Crystals that contain tin, calculated effective electron mass and band gap

The effective electron mass and band gap given here for 12 crystals that contain tin come from RPBE calculations in SIESTA.

```
crystal            electron mass (mₑ)  band gap (eV)
HfSiSnO6 (P2)                    1.03          3.213
Si2SnO6 (C2)                     0.70          3.011
ZrSnPb2O6 (P4mm)                 0.39          2.293
ZrSi2SnO8 (Immm)                 0.31          1.767
ZrTiSn2O6 (Amm2)                 0.34          1.721
HfSi2SnO8 (Pmmm)                 0.28          1.322
Si2GeSnO8 (Pmmm)                 0.26          1.197
Cd3SnSe2S2 (P3m1)                0.25          0.977
WSnO5 (Pm)                       0.66          0.795
Hf2Sn3O10 (R-3m)                 0.29          0.678
ZrSn3S8 (R-3m)                   0.19          0.659
NaSnP (P6_3mc)                   0.28          0.608
```

The effective electron mass mostly follows the band gap, being larger in crystals whose band gap is larger. ZrSi2SnO8 is an exception: its band gap is larger than that of WSnO5 (1.767 eV against 0.795 eV), yet its effective electron mass is smaller (0.31 mₑ against 0.66 mₑ).

The same reversal holds for Si2GeSnO8 relative to Hf2Sn3O10: a larger band gap (1.197 eV against 0.678 eV) together with a smaller effective electron mass (0.26 mₑ against 0.29 mₑ). Crystals that contain oxygen (9 in the table) average 0.47 mₑ in effective electron mass, the remaining ones 0.24 mₑ.